For 15 films that contain gallium, the table gives minimum direct gap and ionisation energy. The values come from PBEsol calculations that I run in the unnamed code.

| crystal | crystal structure | film | minimum direct gap (eV) | ionisation energy (eV) |
|---|---|---|---|---|
| Al4GaAsP4(11-20) | R3m | 3.9 Å | 2.18 | 5.882 |
| AlGaIn2P4(010) | Cm | 8.0 Å | 1.61 | 5.424 |
| Ga2In3As5(100) | Imm2 | 4.2 Å | 1.49 | 5.189 |
| Ga5As3P2(11-20) | R3m | 7.9 Å | 1.48 | 5.112 |
| AgGaS2(110) | I-42d | 18.0 Å | 1.35 | 5.866 |
| Al2GaIn2As5(11-20) | R3m | 8.3 Å | 1.26 | 5.135 |
| Ga3InSb2AsP(010) | Cm | 8.4 Å | 1.17 | 4.838 |
| Ga3InSbAs3(010) | Cm | 8.3 Å | 1.05 | 4.896 |
| Al2GaInSbAs3(010) | Cm | 10.4 Å | 1.02 | 5.011 |
| GaAlSb2(110) | I-42d | 13.0 Å | 0.97 | 4.667 |
| GaIn2AsP2(010) | Cc | 18.5 Å | 0.93 | 5.111 |
| Ga3In2As5(100) | I-4m2 | 8.2 Å | 0.91 | 4.863 |
| AlGa4SbAs4(010) | Cm | 8.1 Å | 0.86 | 4.944 |
| Al2GaInN4(100) | I-4 | 11.4 Å | 0.57 | 4.775 |
| AlGaInAs3(110) | C222_1 | 11.0 Å | 0.39 | 4.594 |

As a rule, though not a strict one, a crystal with a larger minimum direct gap also has a higher ionisation energy. Against this tendency, Ga3InSb2AsP(010) has a larger minimum direct gap than GaIn2AsP2(010) (1.17 eV against 0.93 eV) and yet a lower ionisation energy (4.838 eV against 5.111 eV). I find the same kind of exception when I compare GaAlSb2(110) with AlGa4SbAs4(010). With 0.97 eV against 0.86 eV, GaAlSb2(110) has the larger minimum direct gap, and still its ionisation energy is lower: 4.667 eV, where AlGa4SbAs4(010) gives 4.944 eV. Al4GaAsP4(11-20) has the highest ionisation energy in the table, 5.882 eV, and AlGaInAs3(110) the lowest, 4.594 eV.